**Transverse speed of sound and longitudinal speed of sound computed for crystals of four elements**

17 crystals of four elements were calculated with r2SCAN in VASP. The table gives their transverse speed of sound and longitudinal speed of sound.

```
crystal	transverse speed of sound (km/s)	longitudinal speed of sound (km/s)
AgPtW3Mo3 (Pmmm)	2.71	5.294
In2CdSiAs4 (I-42m)	2.44	4.440
BeAg2SnS4 (I-42m)	2.18	4.556
AlGaInN3 (P6_3mc)	3.98	7.228
In2AgAsTe2 (I-4m2)	1.73	3.471
Sr6Si2SO (C2/m)	2.34	4.345
TiInFeCo (F-43m)	3.52	6.205
Ba2ZrTiO6 (P4/mmm)	4.22	7.205
AlAgHg2Te4 (I-42m)	1.54	3.121
PbSbAsO6 (P312)	2.83	5.326
Ba2TiPbO6 (Fm-3m)	3.49	6.052
YScC3N6 (Cm)	3.96	7.556
Al3GaSb2As2 (Cmm2)	2.97	5.147
GaBiSO6 (P312)	3.39	6.427
Al4SbAs2P (Pmm2)	3.46	6.030
ZrMnIrGe (F-43m)	2.74	5.346
CdHg2Te2Se (P3m1)	1.38	2.934
```

YScC3N6 has the highest longitudinal speed of sound in the table, 7.556 km/s, and CdHg2Te2Se the lowest, 2.934 km/s. The transverse speed of sound and the longitudinal speed of sound tend to increase together across the table. The trend breaks for Ba2ZrTiO6 and YScC3N6. Although the transverse speed of sound of Ba2ZrTiO6 is higher, at 4.22 km/s against 3.96 km/s, its longitudinal speed of sound of 7.205 km/s is lower than the 7.556 km/s of YScC3N6. Another case is Ba2TiPbO6 against GaBiSO6. The transverse speed of sound is 3.49 km/s for Ba2TiPbO6 and 3.39 km/s for GaBiSO6, so Ba2TiPbO6 has the higher transverse speed of sound. Its longitudinal speed of sound, however, is lower, at 6.052 km/s compared with 6.427 km/s for GaBiSO6.